Let me start with what is in the table: 15 films that contain zinc and their work function and density of states near the Fermi level, each value from an unnamed-code calculation with r2SCAN. Before any of these calculations, the crystal structures had been relaxed with PBEsol, which is another method.

| crystal | crystal structure | film | work function (eV) | DOS within 0.2 eV of the Fermi level (states/eV per atom) |
|---|---|---|---|---|
| ZnAlCo4Cu2(001) | – | 8 Å, Zn at the surface | 4.729 | 0.64 |
| ZnAlIr4B4(110) | C2/m | 11.3 Å | 4.855 | 0.44 |
| Li6ZnAg(10-10) | R-3m | 3.9 Å | 2.601 | 0.43 |
| Zn2NiCu(110) | Pmmm | 10.4 Å | 4.799 | 0.41 |
| ZnAl3C3(11-20) | R3m | 6.8 Å | 4.948 | 0.41 |
| ZnAl4Ni(100) | I422 | 9.1 Å | 4.212 | 0.39 |
| Zn2NiPt(110) | Pmmm | 8.6 Å | 4.921 | 0.38 |
| Zn3Ga3CuAu2(10-10) | – | 12 Å, Cu at the surface | 4.614 | 0.36 |
| ZnGaAu(10-10) | – | 12 Å, Au at the surface | 4.681 | 0.35 |
| Li3Zn2Ag5(110) | – | 11 Å, Zn at the surface | 4.274 | 0.34 |
| Zn3Ga3Au2Hg(10-10) | – | 12 Å, Hg at the surface | 4.478 | 0.34 |
| Sr3Zn4Sb4(110) | Immm | 13.1 Å | 3.008 | 0.33 |
| Zn3Ga3AgAu2(10-10) | – | 12 Å, Ag at the surface | 4.554 | 0.32 |
| Zn4NiCuPt2(110) | – | 9 Å, Cu at the surface | 4.858 | 0.29 |
| MgZnCuO3(11-20) | P3m1 | 9.6 Å | 5.010 | 0.22 |

Of all the crystals here, MgZnCuO3(11-20) gives the largest work function, 5.010 eV, and Li6ZnAg(10-10) the smallest work function, 2.601 eV. There is no obvious connection in this table between the work function of a crystal and its density of states near the Fermi level. If we take just the 3 crystals that contain silver, their work function averages 3.810 eV, against 4.593 eV for the other crystals.